The rows hold 8 crystals that contain magnesium. Their density and volume per atom are calculated values, obtained with PBE in the unnamed code. The mean atomic mass is not a calculated result. It follows from the formula.

```
crystal	structure	mean atomic mass (u)	density (g/cm³)	volume per atom (Å³)
MgW	WC type	104.07	10.0	17.29
MgI2	R3m	92.70	3.9	39.40
Mg3Cd2Te3	Pm-3m	85.07	5.1	27.43
Mg3Te2O	I4/mmm	57.35	3.5	27.19
MgTiN	P-6m2	28.73	2.8	16.81
Mg3O	Cu3Au type	22.23	2.1	17.49
Mg2O	P6/mmm	21.54	2.1	17.09
MgB12	F-43m	11.85	2.4	8.37
```

Where the mean atomic mass is higher, the volume per atom is mostly larger too. Compare MgW with Mg3Cd2Te3. The mean atomic mass is 104.07 u for MgW and 85.07 u for Mg3Cd2Te3. The volume per atom is 17.29 Å³ and 27.43 Å³. So MgW has the higher mean atomic mass and yet the smaller volume per atom. The volume per atom of MgI2 is the largest here, at 39.40 Å³. That of MgB12 is the smallest, at 8.37 Å³. With PBE, expect volumes a little above measured values and densities a little below.